Mean nearest-neighbour distance and formation energy for crystals of three elements

Included here are 14 crystals of three elements, each with its mean nearest-neighbour distance and formation energy. The calculations were carried out in GPAW 26.7.0 at the LDA level.

| crystal | mean nearest-neighbour distance (Å) | formation energy (eV/atom) |
|---|---|---|
| LaAgSb2 (P4/nmm) | 2.973 | -0.78 |
| Li9BiSb2 (Immm) | 2.777 | -0.66 |
| TaNbAl6 (C2/m) | 2.683 | -0.38 |
| HgZnTe2 (P6_3mc) | 2.639 | -0.26 |
| In2SeS (P-6m2) | 2.556 | -0.54 |
| Hg3SeS2 (P3m1) | 2.537 | -0.26 |
| Nb4FeSi (P4/mcc) | 2.526 | -0.36 |
| Zn2In2S5 (P-3m1) | 2.490 | -0.63 |
| Si5Ge3Sn4 (Cm) | 2.429 | 0.18 |
| Ga2SeS (R3m) | 2.386 | -0.63 |
| ZrBeSi (P6_3/mmc) | 2.343 | -0.81 |
| NiRu3Si8 (Pm-3m) | 2.328 | -0.36 |
| Hf2TiC3 (Immm) | 2.220 | -0.94 |
| GaB3As4 (P-43m) | 2.134 | 0.08 |

At 2.973 Å, the mean nearest-neighbour distance of LaAgSb2 is the largest in the table, whereas that of GaB3As4, at 2.134 Å, is the smallest. There is no discernible trend connecting formation energy with mean nearest-neighbour distance in this set.